## Calculated ionisation energy and minimum direct gap of films that contain oxygen

This section records the ionisation energy and minimum direct gap calculated for 11 films that contain oxygen. All values came from PBE calculations carried out in the unnamed code.

```
crystal           crystal structure                   film  ionisation energy (eV)  minimum direct gap (eV)
MgBe3O4(11-20)                 P3m1                  5.7 Å                     6.2                     4.10
HfO2(001)                    rutile                 14.6 Å                     5.6                     3.60
ZrO2(100)                  P4_2/nmc                  9.1 Å                     5.1                     3.06
RbBiO2(001)                    C2/c                 10.1 Å                     4.3                     2.19
ZrTiN2O(010)                     Cc                  5.4 Å                     5.7                     1.91
SnO2(0001)                   P3_121                 10.6 Å                     7.5                     1.78
Si2SO3(100)                       –  8 Å, S at the surface                     4.3                     1.39
CdSn2O3(100)                   C2/m                 13.7 Å                     4.2                     1.28
GaCuO2(10-10)              P6_3/mmc                  5.2 Å                     5.1                     1.23
GeO2(110)                    rutile                  9.5 Å                     7.6                     1.20
Li2NbBiO6(11-20)                R-3                  7.9 Å                     7.0                     1.01
```

No crystal in the table exceeded MgBe3O4(11-20) in minimum direct gap (4.10 eV), and none fell below Li2NbBiO6(11-20) (1.01 eV). The minimum direct gap and the ionisation energy did not appear to be related in any clear way for these crystals.